Calculated maximum shift of a host atom and outward shift of the neighbours of ruthenium vacancies

Calculations with SevenNet 0.13.0 at the SevenNet-l3i5 level furnish the maximum shift of a host atom and outward shift of the neighbours of the 15 ruthenium vacancies collected in the following table.

| crystal | crystal structure | defect | max. shift of a host atom (Å) | mean outward shift of neighbours (Å) |
|---|---|---|---|---|
| Al2NiRu | Heusler | Ru vacancy, cell of 31 atoms | 0.01 | -0.01 |
| TiRu | CsCl type | Ru vacancy, cell of 31 atoms | 0.03 | 0.02 |
| Al2CoRu | Heusler | Ru vacancy, cell of 31 atoms | 0.03 | -0.03 |
| AlRu | CsCl type | Ru vacancy, cell of 31 atoms | 0.05 | 0.00 |
| MgRuSn4 | I4/mcm | Ru vacancy, cell of 23 atoms | 0.06 | 0.03 |
| Al6CuRu5 | Cmmm | Ru vacancy (site 1 of 3), cell of 23 atoms | 0.06 | 0.02 |
| Ru | hcp | Ru vacancy, cell of 35 atoms | 0.07 | -0.04 |
| RuC2 | Pmmn | Ru vacancy, cell of 23 atoms | 0.11 | 0.06 |
| Ta4Ru3W | I4/mmm | Ru vacancy (14-fold site), cell of 31 atoms | 0.11 | -0.02 |
| ScRu2 | P6_3/mmc | Ru vacancy (site 1 of 2), cell of 35 atoms | 0.12 | -0.05 |
| RuMo | WC type | Ru vacancy, cell of 35 atoms | 0.13 | -0.05 |
| RuSb2 | Pnnm | Ru vacancy, cell of 23 atoms | 0.13 | -0.07 |
| RuSi | P2_13 | Ru vacancy, cell of 31 atoms | 0.14 | -0.04 |
| Ru4Si3Ge | R3 | Ru vacancy (next to 1 Ge, 6 Ru and 6 Si), cell of 31 atoms | 0.16 | -0.04 |
| TaNbRu6 | C2/m | Ru vacancy (next to 1 Nb, 8 Ru and 3 Ta), cell of 31 atoms | 0.26 | -0.07 |

On the whole, crystals with a larger maximum shift of a host atom have a smaller outward shift of the neighbours, though the tendency is not without exceptions. Compare the Ru vacancy in RuC2 with the Ru vacancy in Al2CoRu: the maximum shift of a host atom is larger for the Ru vacancy in RuC2 (0.11 Å, against 0.03 Å), whereas the outward shift of the neighbours is larger (0.06 Å, against -0.03 Å). At 0.26 Å, the maximum shift of a host atom of the Ru vacancy in TaNbRu6 is the largest in the table, whereas that of the Ru vacancy in Al2NiRu, at 0.01 Å, is the smallest. For the other crystals the mean maximum shift of a host atom is 0.12 Å, while for the 4 that contain aluminium it is 0.04 Å.